**Calculated band gap, mean nearest-neighbour distance and electron affinity of films that contain silicon**

The values below are band gap, mean nearest-neighbour distance and electron affinity of 6 films that contain silicon, computed with PBEsol as implemented in GPAW.

| crystal | crystal structure | film | band gap (eV) | mean nearest-neighbour distance (Å) | electron affinity (eV) |
|---|---|---|---|---|---|
| SiO2(010) | Cc | 13.1 Å | 1.70 | 1.60 | 4.884 |
| TiSiC2(11-20) | P3m1 | 8.1 Å | 0.98 | 1.88 | 3.390 |
| Si2GeC(100) | Pmn2_1 | 6.5 Å | 0.48 | 1.98 | 4.481 |
| Si3Ge4C(010) | Cm | 3.8 Å | 0.48 | 2.10 | 4.472 |
| Si6Ge3C(010) | Cm | 3.8 Å | 0.70 | 2.14 | 4.423 |
| Si2P2S(010) | Cmc2_1 | 12.5 Å | 1.21 | 2.18 | 4.379 |

In this table, mean nearest-neighbour distance and band gap show no clear relation. The 3 crystals that contain germanium have a mean band gap of 0.55 eV, the others a mean of 1.30 eV.